### Surface energy and mean nearest-neighbour distance for a set of films with (100) faces

For 18 films with (100) faces, the surface energy and mean nearest-neighbour distance were calculated in UPET 0.3.1 at the PET-MAD-S 1.6 level and are listed below.

| crystal | crystal structure | film | surface energy (J/m²) | mean nearest-neighbour distance (Å) |
|---|---|---|---|---|
| SiGeO4(100) | Pmn2_1 | 8.4 Å | 2.29 | 1.75 |
| TaNbTe8(100) | P422 | 19.9 Å | 0.06 | 2.89 |
| Pb5Se2S3(100) | Imm2 | 8.6 Å | 0.28 | 2.76 |
| RuC2(100) | Pmmn | 3.8 Å | 3.24 | 1.59 |
| Zr3Ga2(100) | P4/mbm | 14.5 Å | 2.09 | 2.72 |
| BaClF(100) | P4/nmm | 4.3 Å | 0.40 | 2.71 |
| Zr5C2N3(100) | C2/m | 3.6 Å | 2.12 | 2.14 |
| RbNaLi2O2(100) | Pmn2_1 | 5.2 Å | 0.48 | 1.98 |
| NaLiAsPN4(100) | I-4 | 12.4 Å | 1.89 | 1.79 |
| Ba2PdO3(100) | Immm | 5.8 Å | 1.41 | 2.18 |
| Rb2PtS2(100) | Immm | 7.4 Å | 0.98 | 2.65 |
| TiMo(100) | Cmmm | 9.5 Å | 2.70 | 2.61 |
| Sn(100) | Imma | 8.6 Å | 0.42 | 3.01 |
| GaSb(100) | I-4m2 | 13.9 Å | 0.44 | 2.81 |
| TaNbTeC(100) | Imm2 | 8.0 Å | 1.16 | 2.30 |
| TiPtGe2(100) | Pmn2_1 | 3.7 Å | 1.19 | 2.48 |
| TiNb3N4(100) | Imm2 | 7.4 Å | 3.34 | 2.11 |
| Ag(100) | C2/m | 5.9 Å | 1.10 | 2.82 |

Surface energy and mean nearest-neighbour distance tend to move in opposite directions here, with some exceptions. One exception: Zr3Ga2(100) has the higher surface energy (2.09 J/m² against 0.48 J/m² for RbNaLi2O2(100)), yet its mean nearest-neighbour distance (2.72 Å) is larger than that of RbNaLi2O2(100) (1.98 Å). Of all entries, TiNb3N4(100) has the highest surface energy at 3.34 J/m², while TaNbTe8(100) has the lowest at 0.06 J/m².